Using LDA in VASP, we calculated the band gaps of 12 crystals that contain carbon, and the results are collected in the table below. The mean atomic mass needs no calculation of this kind, as it follows from the formula alone.

| crystal | structure | mean atomic mass (u) | band gap (eV) |
|---|---|---|---|
| H6C2SO | P2_1/c | 7.8 | 3.85 |
| BeC2 | I4/mmm | 11.0 | 1.97 |
| H3C2ClF4 | P1 | 13.8 | 5.15 |
| SiC | I-4m2 | 20.0 | 1.23 |
| SiC | P6_3mc | 20.0 | 1.96 |
| SiC | P3m1 | 20.0 | 2.33 |
| HC2Cl5 | Pnma | 25.3 | 4.35 |
| Si7C | Pm | 26.1 | 0.00 |
| Ti2AlC | P6_3/mmc | 33.7 | 0.00 |
| SnC2 | I4/mmm | 47.6 | 0.23 |
| Nb2AlC | P6_3/mmc | 56.2 | 0.00 |
| Rb2PdC2 | P-3m1 | 60.3 | 1.52 |

On the whole, crystals with a higher mean atomic mass have a smaller band gap, though the rule is not strict. The comparison of Rb2PdC2 with Si7C goes against the trend. With 60.3 u to 26.1 u, Rb2PdC2 has the higher mean atomic mass, but with 1.52 eV to 0.00 eV, its band gap is the larger of the two. Averaged over the 3 crystals that contain hydrogen, the band gap is 4.45 eV. For the others, it is 1.03 eV.